Maximum atomic spin moments across a set of crystals of space group Pm

Using VASP 6.6.1 with PBE, the maximum atomic spin moments were calculated for 8 crystals of space group Pm, and the results are collected in the table below. The column with the mean atomic mass follows from the formula alone and is not a calculated result.

\begin{tabular}{lrr}
\hline
crystal & mean atomic mass (u) & max. spin moment of an atom (μB) \\
\hline
Mn3ZnSe3S & 62.4 & 4.37 \\
Mn2Cd4Te3Se3 & 98.3 & 4.31 \\
CdNi3Ge4O8 & 44.2 & 1.56 \\
ZrFe2WSi2 & 73.8 & 1.56 \\
CoNi2Cu4Ir & 77.8 & 1.48 \\
Co2Pt2SiGe & 101.5 & 0.86 \\
Co2Pd2SiGe & 71.9 & 0.78 \\
Co2Ni2SiGe & 56.0 & 0.57 \\
\hline
\end{tabular}

For this set of crystals, the maximum atomic spin moment does not follow the mean atomic mass in any obvious way.